Crystals of space group P3m1: band gaps

The table below lists band gaps for 9 crystals of space group P3m1, calculated with PBE in PySCF 2.15.1. Structures were not relaxed at this level but taken from a PBEsol relaxation. Unlike the other columns, mean atomic mass follows from the formula and was not calculated.

```
crystal      band gap (eV)  mean atomic mass (u)
Cs3RbCuIrC4          0.732                 78.80
YGaInN3              1.220                 52.58
Ga2InBN4             0.892                 40.14
GaInSbN              0.000                 80.08
InCu2Au              0.000                109.72
SiPbC2               0.966                 64.83
ZrHf2B2C             0.000                 80.31
InAg2Au              0.000                131.88
Si3Ge5               0.326                 55.93
```

Mean atomic mass and band gap run against each other here: a higher mean atomic mass mostly comes with a smaller band gap. Cs3RbCuIrC4 goes against this: its mean atomic mass is higher than that of Si3Ge5 (78.80 u against 55.93 u), yet its band gap is larger (0.732 eV against 0.326 eV). Cs3RbCuIrC4 and GaInSbN have nearly the same mean atomic mass (78.80 u and 80.08 u) but clearly different band gap (0.732 eV and 0.000 eV).